Calculated maximum atomic spin moment and maximum gap near the Fermi level (method PBEsol, code VASP) are tabulated for 8 point defects in crystals that contain nitrogen.

```
crystal     crystal structure                                                               defect  max. spin moment of an atom (μB)  max. gap near the Fermi level (eV)
YAl2InN4                P-42m                                                              6.25% C                             0.359                                 0.8
ScInN2                     Cm                                            C-doped, cell of 36 atoms                             0.325                                 1.1
ZrHfN2Cl2                   –                                    In-doped, sheet, cell of 24 atoms                             0.414                                 1.6
Si2Ge3SnN8                R3m                                           Al-doped, cell of 28 atoms                             0.065                                 2.0
SrSiN2                 P2_1/c                            N vacancy (3-fold site), cell of 31 atoms                             0.049                                 2.0
Li2SnN2                 P-3m1                                         Sn vacancy, cell of 29 atoms                             0.005                                 2.1
AlN                  wurtzite  N vacancy, +1% biaxial strain in the (0001) plane, cell of 35 atoms                             0.044                                 2.7
Si2GeN4                    Cc                                           Al-doped, cell of 28 atoms                             0.084                                 3.0
```

Al-doped Si2GeN4 marks the upper end of the maximum gap near the Fermi level range with 3.0 eV, and YAl2InN4 with 6.25% C the lower end with 0.8 eV. Where the maximum gap near the Fermi level is larger, the maximum atomic spin moment is usually smaller. Al-doped Si2GeN4 and the N vacancy in SrSiN2 do not follow this: Al-doped Si2GeN4 has the larger maximum gap near the Fermi level (3.0 eV against 2.0 eV), but its maximum atomic spin moment is larger (0.084 μB against 0.049 μB).